Computed work function, net spin moment per atom and density of states near the Fermi level for films that contain nickel

We calculated the work function, net spin moment per atom and density of states near the Fermi level of 12 films that contain nickel with WC in SIESTA 5.4.2, and the results are listed below. The atomic positions and cell shapes were relaxed in advance, using PBE.

```
crystal          crystal structure    film  work function (eV)  net moment per atom (μB)  DOS within 0.2 eV of the Fermi level (states/eV per atom)
NiPd5(10-10)                 P-3m1   4.8 Å                5.14                      0.33                                                        1.8
Ni3Pd(111)              Cu3Au type   8.4 Å                5.05                      0.62                                                        1.9
FeNi3(111)              Cu3Au type   8.2 Å                4.98                      1.22                                                        0.9
Fe2NiPt(110)                  Pmmm   4.3 Å                4.84                      1.77                                                        1.1
MnFe2CoNi2(001)               P2/m   6.1 Å                4.75                      2.08                                                        0.7
CoNi3Pd2(010)                 Amm2   3.7 Å                4.74                      0.84                                                        1.6
FeNiB2(010)                   Amm2   8.7 Å                4.56                      0.34                                                        0.5
MnAlNiPd(110)                 P4mm   8.3 Å                4.52                      1.11                                                        0.5
MnNiTe2(10-10)               P-3m1   3.5 Å                4.50                      0.98                                                        0.7
Fe3Ni2(001)                   C2/m  16.5 Å                4.37                      1.88                                                        0.9
MnNi2Sn(110)               Heusler   8.6 Å                4.30                      1.11                                                        0.6
ZnFeNiSn(110)                 P4mm   8.6 Å                4.22                      0.68                                                        0.6
```

As a rule of thumb, the density of states near the Fermi level tends to be higher where the work function is larger. There are exceptions. Not every crystal fits, though. FeNiB2(010) has a larger work function than Fe3Ni2(001) (4.56 eV against 4.37 eV), yet a lower density of states near the Fermi level (0.5 states/eV per atom against 0.9 states/eV per atom). Taking the 4 crystals that contain palladium on their own, their density of states near the Fermi level averages 1.4 states/eV per atom. For the remaining crystals the mean is 0.8 states/eV per atom.